**Crystals of space group R-3c: net spin moment per atom and band gap**

This log entry collects the net spin moment per atom and band gap of 14 crystals of space group R-3c, calculated at the r2SCAN level in the unnamed plane-wave code.

| crystal | net moment per atom (μB) | band gap (eV) |
|---|---|---|
| ScFeO3 | 1.00 | 0.27 |
| LaMnO3 | 0.80 | 0.00 |
| GdAl7Au3 | 0.64 | 0.00 |
| Gd2O3 | 2.80 | 4.23 |
| MnCO3 | 0.00 | 3.45 |
| NiCO3 | 0.00 | 3.05 |
| CoCO3 | 0.00 | 1.55 |
| ScTiO3 | 0.20 | 0.00 |
| LaCoO3 | 0.39 | 0.00 |
| FeBO3 | 1.00 | 0.82 |
| LaNiO3 | 0.20 | 0.00 |
| ScMnO3 | 0.80 | 0.00 |
| CrBO3 | 0.60 | 2.41 |
| LaFeO3 | 0.98 | 0.00 |

Knowing the band gap of a crystal here says little about its net spin moment per atom.